The table holds calculated density, shear modulus and volume per atom of 8 crystals of four elements. Method: PBE. Program: VASP 6.6.1. The mean atomic mass comes from the formula, not from the calculations.

| crystal | structure | density (g/cm³) | mean atomic mass (u) | shear modulus (GPa) | volume per atom (Å³) |
|---|---|---|---|---|---|
| LiTi4CuS8 | F-43m | 3.36 | 37 | 29 | 18.3 |
| Sc2SnPbO6 | R-3 | 5.83 | 51 | 56 | 14.6 |
| Cs2Al2S3O | R-3m | 3.13 | 54 | 19 | 28.6 |
| NaCu3SO | R3m | 3.81 | 44 | 5 | 19.0 |
| TiGe2SnO6 | R3m | 5.07 | 41 | 36 | 13.4 |
| LiCuHgI4 | P222 | 5.03 | 111 | 6 | 36.7 |
| AlBPN | P3m1 | 2.96 | 21 | 116 | 11.6 |
| Ca2ZrHfS6 | R3 | 3.77 | 54 | 26 | 23.9 |

- The shear modulus is highest for AlBPN (116 GPa) and lowest for NaCu3SO (5 GPa).
- Crystals with a higher shear modulus mostly have a smaller volume per atom.
- Compare Cs2Al2S3O and NaCu3SO. For Cs2Al2S3O, the shear modulus is 19 GPa, for NaCu3SO it is 5 GPa. So the shear modulus of Cs2Al2S3O is higher. But the volume per atom of Cs2Al2S3O, 28.6 Å³, is larger than that of NaCu3SO, 19.0 Å³.
- Split the table by whether the crystals contain copper. The 3 that do have a mean shear modulus of 13 GPa. The others have a mean of 51 GPa.

Some of these crystals exist only on paper. Calculations of this kind cannot tell which ones can be made.